### Calculated volume per atom, density and band gap of crystals that contain potassium

Using GPAW, the volume per atom, density and band gap of 7 crystals that contain potassium were calculated with rSCAN. The results are tabulated below. The mean atomic mass is not a calculated result. It follows directly from the chemical formula.

```
crystal           structure  volume per atom (Å³)  density (g/cm³)  mean atomic mass (u)  band gap (eV)
KLaHfTiO6             F-43m                  12.8             6.48                    50           2.86
KNbO3                   R3m                  12.9             4.62                    36           2.99
KNbSe3                  R3m                  27.6             4.43                    74           0.34
K2Pt           antifluorite                  36.0             4.20                    91           1.53
KZnF3      cubic perovskite                  13.2             4.08                    32           4.58
K2PdC2                P-3m1                  23.5             2.94                    42           1.56
KF                rock salt                  18.5             2.61                    29           6.95
```

The band gap ranges from 0.34 eV for KNbSe3 to 6.95 eV for KF. In general, the band gap is smaller where the mean atomic mass is higher. One exception is given by KLaHfTiO6 and K2PdC2, with values of mean atomic mass of 50 u and 42 u and values of band gap of 2.86 eV and 1.56 eV. Here the crystal with the higher mean atomic mass, KLaHfTiO6, has the larger band gap.